# Table of defect formation energy and outward shift of the neighbours for point defects in crystals that contain platinum

Listed below are 8 point defects in crystals that contain platinum with their defect formation energy and outward shift of the neighbours. All values were calculated with PBE in VASP.

```
crystal     crystal structure                                                             defect  defect formation energy (eV)  mean outward shift of neighbours (Å)
PtSb                NiAs type                                       Pt vacancy, cell of 31 atoms                          -0.2                                  -0.1
PdPtSi2                Pmc2_1  Pd-on-Si antisite (next to 4 Pd, 2 Pt and 2 Si), cell of 32 atoms                           0.3                                   0.1
AlAuPt10P2               Pmmm                 Au-on-Pt antisite (11-fold site), cell of 28 atoms                           0.6                                   0.0
LiPt                CsCl type                                       Li vacancy, cell of 31 atoms                           1.0                                  -0.1
InPt5As                P4/mmm                                As-on-In antisite, cell of 28 atoms                           1.9                                   0.0
Zr2TiPtSi4                 Pm                                       Ti vacancy, cell of 31 atoms                           2.0                                   0.0
NaLiPt4                 F-43m                                Pt-on-Li antisite, cell of 24 atoms                           2.7                                   0.0
In6PtGe2O9              Fm-3m                         O vacancy (14-fold site), cell of 35 atoms                           3.8                                   0.0
```

Within this table, the outward shift of the neighbours gives no clear indication of the defect formation energy. The defect formation energy is highest for the O vacancy in In6PtGe2O9 (3.8 eV) and lowest for the Pt vacancy in PtSb (-0.2 eV).

The defect energies are for neutral defects, with atoms exchanged with the pure elements.